With PBEsol in SIESTA 5.4.2, the surface energy, density of states near the Fermi level and work function were calculated for 7 films that contain molybdenum. The table collects the results.

| crystal | crystal structure | film | surface energy (J/m²) | DOS within 0.2 eV of the Fermi level (states/eV per atom) | work function (eV) |
|---|---|---|---|---|---|
| WMo6(110) | C2/m | 8.6 Å | 3.54 | 0.9 | 4.045 |
| Ni4WMo(100) | C2/m | 3.8 Å | 3.31 | 1.9 | 4.857 |
| Pt2Mo(001) | Immm | 8.3 Å | 2.86 | 0.9 | 5.353 |
| HfMoSi(001) | Pnma | 4.1 Å | 2.81 | 0.9 | 4.107 |
| W2MoN3(11-20) | P-6m2 | 4.3 Å | 2.46 | 0.6 | 4.161 |
| Co2NiMo2Si4(11-20) | P3m1 | 5.6 Å | 2.19 | 0.6 | 4.381 |
| HfMoN2(11-20) | P-6m2 | 4.5 Å | 2.00 | 0.6 | 3.377 |

Of all entries, WMo6(110) has the highest surface energy (3.54 J/m²) and HfMoN2(11-20) the lowest (2.00 J/m²). Sorting by surface energy brings out a trend: the density of states near the Fermi level is mostly higher where the surface energy is higher, even if not in every case.

Against this tendency, WMo6(110) has a higher surface energy than Ni4WMo(100) (3.54 J/m² against 3.31 J/m²) but a lower density of states near the Fermi level (0.9 states/eV per atom against 1.9 states/eV per atom). Averaged over the 3 crystals that contain tungsten, the surface energy is 3.10 J/m², against 2.46 J/m² for the rest.